### Point defects in crystals that contain nitrogen compared by change in volume per atom and distance to the site's neighbours

The table lists change in volume per atom and distance to the site's neighbours for 10 point defects in crystals that contain nitrogen. All values were calculated with PBE in VASP.

| crystal | crystal structure | defect | change in volume (%) | mean distance to neighbours (Å) |
|---|---|---|---|---|
| ZrMoN2 | P-6m2 | C-doped, cell of 36 atoms | 0.15 | 2.2788 |
| CdGeN2 | P3m1 | 11.1% Al, +1% biaxial strain in the (0001) plane | -0.23 | 1.8072 |
| Al3B4PN6 | Imm2 | 8.33% C | 2.02 | 1.6559 |
| SrAgN | P4_2/mmc | S-doped, cell of 24 atoms | 4.86 | 2.3074 |
| Al3GaPN3 | P3m1 | 8.33% Zn | 0.16 | 2.0722 |
| YSc5N6 | P-3m1 | Al-doped, cell of 36 atoms | -1.25 | 2.2016 |
| AlGa5P2N4 | Cm | 25% C | 0.44 | 2.0380 |
| Ge2SnN4 | Cc | Sb-doped, cell of 28 atoms | 2.76 | 2.1363 |
| ScInN2 | C2 | Zr-doped, cell of 36 atoms | 0.59 | 2.2645 |
| Al2InN3 | P3m1 | Ge-doped, cell of 36 atoms | 1.29 | 1.9423 |

Here the change in volume per atom of a crystal does not help to predict its distance to the site's neighbours. The largest distance to the site's neighbours belongs to S-doped SrAgN (2.3074 Å), and the smallest distance to the site's neighbours to Al3B4PN6 with 8.33% C (1.6559 Å).